For 7 crystals of four elements, the table reports density, bulk modulus and volume per atom as obtained from calculations with PBE. These calculations were carried out in VASP. The mean atomic mass requires no calculation beyond the formula of each crystal. A slight overestimate of volume is typical for PBE. The corresponding densities are slightly underestimated.

\begin{tabular}{lrrrr}
\hline
crystal & density (g/cm³) & bulk modulus (GPa) & mean atomic mass (u) & volume per atom (Å³) \\
\hline
SrLi4Te2Br2 (P4/mmm) & 3.3 & 19.03 & 59 & 30.09 \\
InBSbAs (P3m1) & 5.6 & 61.81 & 81 & 23.70 \\
Li2PbSbN (P4/mmm) & 6.5 & 54.20 & 71 & 18.29 \\
Ba2GdSbO6 (Fm-3m) & 6.8 & 126.64 & 65 & 15.78 \\
CaTiSeO2 (P3m1) & 4.3 & 100.25 & 40 & 15.19 \\
Al2BP2N (P3m1) & 2.7 & 108.88 & 23 & 14.39 \\
ScAlIn2N4 (Pmmm) & 6.4 & 186.52 & 45 & 11.65 \\
\hline
\end{tabular}

Crystals with a higher bulk modulus tend to have a smaller volume per atom. One exception concerns InBSbAs and Li2PbSbN. Of the two, InBSbAs has the higher bulk modulus, at 61.81 GPa compared with 54.20 GPa. Its volume per atom of 23.70 Å³ is nevertheless larger than the 18.29 Å³ found for Li2PbSbN. The mean volume per atom is 14.78 Å³ over the 3 crystals that contain nitrogen. Over all other crystals it is 21.19 Å³.